The following table covers 9 crystals with the Heusler structure. The Fermi velocity and mean nearest-neighbour distance given there were calculated in VASP with PBEsol.

```
crystal,mean Fermi velocity (×10⁵ m/s),mean nearest-neighbour distance (Å)
Fe2CoNi,1.966,2.426
LiPt2Ge,5.718,2.604
Ni2PtSn,5.746,2.611
Ni2MoSn,2.287,2.621
CuAuPt2,3.230,2.678
ScZn2Ru,3.430,2.683
LiGa2Ag,11.684,2.733
Ta2HgMo,2.816,2.832
Ac2ZnSn,3.787,3.420
```

There is no evident connection between the mean nearest-neighbour distance and the Fermi velocity among these crystals. At 3.420 Å, the mean nearest-neighbour distance of Ac2ZnSn is the largest in the table. That of Fe2CoNi, at 2.426 Å, is the smallest.